This report covers 7 point defects in crystals that contain antimony. Their defect formation energy, outward shift of the neighbours, gap between filled and empty levels and maximum shift of a host atom were obtained from PBEsol calculations carried out in VASP and are given in the following table.

| crystal | crystal structure | defect | defect formation energy (eV) | mean outward shift of neighbours (Å) | gap between filled and empty levels (eV) | max. shift of a host atom (Å) |
|---|---|---|---|---|---|---|
| InBi2SbTe6 | – | Sb-on-Bi antisite (site 1 of 2), sheet, cell of 20 atoms | 0.21 | −0.1 | 0.301 | 0.08 |
| Al2SbP | R3m | Al vacancy (next to 3 P and 1 Sb), cell of 27 atoms | 2.97 | −0.1 | 0.000 | 0.60 |
| InSb3Te3Se3 | – | Te-on-Se antisite (site 2 of 3), sheet, cell of 20 atoms | 0.20 | 0.0 | 0.423 | 0.04 |
| Al2InSb3 | Imm2 | In vacancy, cell of 29 atoms | 2.41 | −0.4 | 0.000 | 0.53 |
| Ga7Sb2As4P | R3m | Sb-on-As antisite (site 2 of 4), cell of 42 atoms | 0.46 | 0.1 | 0.000 | 0.17 |
| BiSb3Te3Se3 | – | Se-on-Te antisite (site 3 of 3), sheet, cell of 20 atoms | −0.18 | 0.0 | 0.449 | 0.04 |
| AlGaInSb3 | P3m1 | Al-on-Ga antisite, cell of 24 atoms | 0.01 | 0.0 | 0.022 | 0.02 |

Where the gap between filled and empty levels is larger, the defect formation energy is usually lower. One departure from the trend concerns the Sb-on-Bi antisite in InBi2SbTe6 and the Al-on-Ga antisite in AlGaInSb3. With a gap between filled and empty levels of 0.301 eV, the Sb-on-Bi antisite in InBi2SbTe6 lies above the Al-on-Ga antisite in AlGaInSb3 at 0.022 eV, but its defect formation energy, 0.21 eV, is higher than that of the Al-on-Ga antisite in AlGaInSb3, 0.01 eV. The 3 crystals that contain tellurium have a mean gap between filled and empty levels of 0.391 eV, compared with 0.005 eV for the others.

The defects treated here are neutral. The energies correspond to atoms exchanged with the pure elements.